Calculations with PW91 in FLEUR MaX-R8.1 supplied the band gaps shown here for 7 crystals that contain bromine. Geometries come from an earlier relaxation with LDA. Values of mean atomic mass follow from the formula alone.

| crystal | mean atomic mass (u) | band gap (eV) |
|---|---|---|
| Ba2Br2O (Ibam) | 90.09 | 3.085 |
| LiBr2F (P4/mmm) | 46.44 | 0.000 |
| NaBr2F (P4/mmm) | 50.45 | 0.288 |
| CsBr2F (P4/mmm) | 77.93 | 1.758 |
| K2PtBr6 (Fm-3m) | 83.63 | 0.866 |
| Zn2AsBr (R3m) | 71.40 | 0.000 |
| La2I3Br3 (Amm2) | 112.28 | 1.779 |

Close in band gap, at 1.758 eV and 1.779 eV, the crystals CsBr2F and La2I3Br3 still differ markedly in mean atomic mass, with 77.93 u and 112.28 u. Crystals with a larger band gap mostly have a higher mean atomic mass as well, though not without exceptions. Consider Ba2Br2O and La2I3Br3. Although the band gap of Ba2Br2O is larger (3.085 eV against 1.779 eV), its mean atomic mass is lower: 90.09 u against 112.28 u.